Films with (11-20) faces: calculated minimum direct gap, ionisation energy and electron affinity

The following table summarizes the minimum direct gap, ionisation energy and electron affinity of 7 films with (11-20) faces, as calculated with GPAW 26.7.0 at the HSE06@PBE level. The crystal structures had been relaxed beforehand with PBE.

| crystal | crystal structure | film | minimum direct gap (eV) | ionisation energy (eV) | electron affinity (eV) |
|---|---|---|---|---|---|
| CsBiF6(11-20) | R-3 | 4.1 Å | 5.35 | 11.24 | 5.920 |
| LiTaO3(11-20) | R3c | 7.8 Å | 4.88 | 8.20 | 3.327 |
| ZnO(11-20) | wurtzite | 6.6 Å | 3.10 | 7.62 | 4.540 |
| InGaZnO4(11-20) | R3m | 5.0 Å | 2.69 | 7.18 | 4.547 |
| MgCd2Te3(11-20) | P3m1 | 9.3 Å | 2.34 | 5.93 | 3.588 |
| Ga2AsP(11-20) | – | 8 Å, As at the surface | 2.51 | 5.70 | 3.454 |
| K2PdC2(11-20) | P-3m1 | 7.8 Å | 1.88 | 3.86 | 1.980 |

The largest minimum direct gap in the table is found for CsBiF6(11-20) (5.35 eV), and the smallest for K2PdC2(11-20) (1.88 eV). Crystals with a larger minimum direct gap tend to have a higher ionisation energy as well. Contrary to this tendency, Ga2AsP(11-20) has a larger minimum direct gap than MgCd2Te3(11-20) (2.51 eV against 2.34 eV), while its ionisation energy is lower (5.70 eV against 5.93 eV).